Here we turn to 14 crystals that contain dysprosium. Their formation energy and volume per atom, as listed in the table, come from calculations with PBE performed in VASP 6.6.1.

| crystal | formation energy (eV/atom) | volume per atom (Å³) |
|---|---|---|
| DyCo8NiSi2 (I4_1/amd) | -0.34 | 12.1 |
| Dy6GaNi2 (Immm) | -0.37 | 24.4 |
| DyV4Al8 (I4/mmm) | -0.26 | 16.6 |
| Dy3Ni2Si2 (Pbcm) | -0.72 | 18.9 |
| DyV6P6 (P6/mmm) | -0.73 | 13.9 |
| La3Dy4Fe16 (I-42m) | 0.10 | 17.0 |
| Nd4DyNi6Pb11 (Cmmm) | -0.23 | 24.0 |
| Dy2MnZn2Ge6 (Cmcm) | -0.38 | 18.8 |
| Dy3Mn2C6 (P6_3/m) | -0.29 | 12.8 |
| DyFe9Ge4 (I4/mcm) | -0.19 | 13.6 |
| DyMn3CoC (P6/mmm) | -0.07 | 12.9 |
| Dy2MnIr5B2 (P4/mbm) | -0.65 | 14.6 |
| DyFe6Ge6 (Cmcm) | -0.28 | 14.2 |
| Dy2CoPb4 (P4/nmm) | 0.04 | 27.3 |

Ordering the crystals by volume per atom does not bring any clear order into their values of formation energy. Within this set, Dy2CoPb4 shows the largest volume per atom and DyCo8NiSi2 the smallest. Consider Dy3Ni2Si2 and Dy2MnZn2Ge6. Their volume per atom is practically the same, 18.9 Å³ against 18.8 Å³, but their formation energy is not, at -0.72 eV/atom against -0.38 eV/atom.

Calculated with PBE, volumes are usually slightly above the measured values and densities slightly below them.